Results: volume per atom and maximum atomic spin moment for crystals that contain tin

The table below lists the volume per atom and maximum atomic spin moment of 8 crystals that contain tin, which I calculated with PBE in VASP. The mean atomic mass in the table is not a calculated result. It follows from the formula.

```
crystal        structure  volume per atom (Å³)  max. spin moment of an atom (μB)  mean atomic mass (u)
Lu2NiSn3        P6_3/mmc                  22.9                               0.0                127.46
InNi2Sn             Pmm2                  17.5                               0.0                 87.73
TiMnSn              P321                  17.1                               2.8                 73.84
Ca3NiCu2Sn3         Imm2                  22.2                               0.0                 73.57
Sr2RuSnO6           I4/m                  13.2                               1.4                 49.10
CoSnO3               R-3                  11.7                               2.6                 45.13
Co4SnP10             R3m                  16.3                               0.0                 44.28
Sr4Ti2NbSnO12     I4/mmm                  13.0                               0.2                 42.49
```

On the whole, the mean atomic mass is higher where the volume per atom is larger. I note Ca3NiCu2Sn3 against InNi2Sn as an exception: the volume per atom is 22.2 Å³ vs. 17.5 Å³, so the volume per atom of Ca3NiCu2Sn3 is larger, while its mean atomic mass, 73.57 u, is lower than the 87.73 u I get for InNi2Sn. The 3 crystals that contain nickel have a mean volume per atom of 20.9 Å³, the others one of 14.3 Å³.